Using VASP at the HSE03 level, we have calculated the maximum gap near the Fermi level and maximum atomic spin moment of 11 point defects in crystals that contain aluminium, and the table below sets them side by side. The crystal structures used here had been relaxed beforehand with PBEsol.

| crystal | crystal structure | defect | max. gap near the Fermi level (eV) | max. spin moment of an atom (μB) |
|---|---|---|---|---|
| InAlSb2 | P3m1 | In interstitial, cell of 37 atoms | 0.9 | 0.04 |
| Al2SeS | – | Al-on-Se antisite, sheet, cell of 36 atoms | 0.9 | 0.06 |
| AlGa5Se3S3 | – | Se-on-Ga antisite (next to 1 Al, 2 S and 1 Se), sheet, cell of 36 atoms | 1.9 | 0.15 |
| Al2In3P5 | Imm2 | P vacancy (site 1 of 3), cell of 29 atoms | 1.0 | 0.19 |
| Al2TeSe | – | 16.7% As, sheet | 1.3 | 0.28 |
| Al3AsP2 | P3m1 | P interstitial, −1.2% biaxial strain in the (0001) plane, cell of 25 atoms | 0.5 | 0.28 |
| AlP | zinc blende | Al vacancy, cell of 31 atoms | 1.1 | 0.28 |
| Al5GaN6 | P3m1 | C-doped, cell of 48 atoms | 3.6 | 0.35 |
| AlGaIn2O6 | P-6m2 | In vacancy, cell of 29 atoms | 2.5 | 0.35 |
| AlGaO3 | R32 | 25% Ge | 3.3 | 0.36 |
| GaAl3N4 | P3m1 | Fe-doped, cell of 32 atoms | 2.9 | 4.00 |

In most cases, a crystal with a larger maximum atomic spin moment also has a larger maximum gap near the Fermi level, though this should be read as a tendency rather than a strict rule. The tendency does not hold for the P interstitial in Al3AsP2 and the Se-on-Ga antisite in AlGa5Se3S3. With a larger maximum atomic spin moment (0.28 μB against 0.15 μB), the P interstitial in Al3AsP2 still has a smaller maximum gap near the Fermi level (0.5 eV against 1.9 eV).